# Density of states near the Fermi level, distance to the site's neighbours and change in volume per atom, point defects in crystals that contain boron

11 point defects in crystals that contain boron with their density of states near the Fermi level, distance to the site's neighbours and change in volume per atom, calculated with PBEsol in the unnamed plane-wave code.

```
crystal  crystal structure                      defect  DOS within 0.4 eV of the Fermi level (states/eV per atom)  mean distance to neighbours (Å)  change in volume (%)
Ru2B3             P6_3/mmc                    2.38% Ga                                                        0.2                            2.059                   1.5
WB2               P6_3/mmc                    12.5% Ga                                                        0.4                            2.124                  11.0
Nb5Ge3B           P6_3/mcm                    16.7% Sb                                                        0.5                            2.946                   2.4
YB6                  Pm-3m   C-doped, cell of 28 atoms                                                        0.1                            1.644                  -0.7
B7P2N5                 R3m                    3.57% Si                                                        0.1                            1.778                   0.5
Fe2B                I4/mcm                    12.5% Ga                                                        0.9                            2.278                   5.5
B13C2                 R-3m   N-doped, cell of 60 atoms                                                        0.2                            1.736                  -0.6
NbB2                P6/mmm   V-doped, cell of 54 atoms                                                        0.3                            2.392                  -0.7
NaPt3B              P6/mmm  Pd-doped, cell of 30 atoms                                                        0.3                            2.163                   0.0
Ta3B4                 Immm   N-doped, cell of 35 atoms                                                        0.3                            2.054                   0.7
W2B                 I4/mcm  Cr-doped, cell of 24 atoms                                                        0.6                            2.709                  -1.4
```

Of all entries, Nb5Ge3B with 16.7% Sb has the largest distance to the site's neighbours and C-doped YB6 the smallest distance to the site's neighbours, with 2.946 Å and 1.644 Å. Crystals with a higher density of states near the Fermi level mostly have a larger distance to the site's neighbours. WB2 with 12.5% Ga and V-doped NbB2 go against this. WB2 with 12.5% Ga has the higher density of states near the Fermi level (0.4 states/eV per atom against 0.3 states/eV per atom) but a smaller distance to the site's neighbours (2.124 Å against 2.392 Å).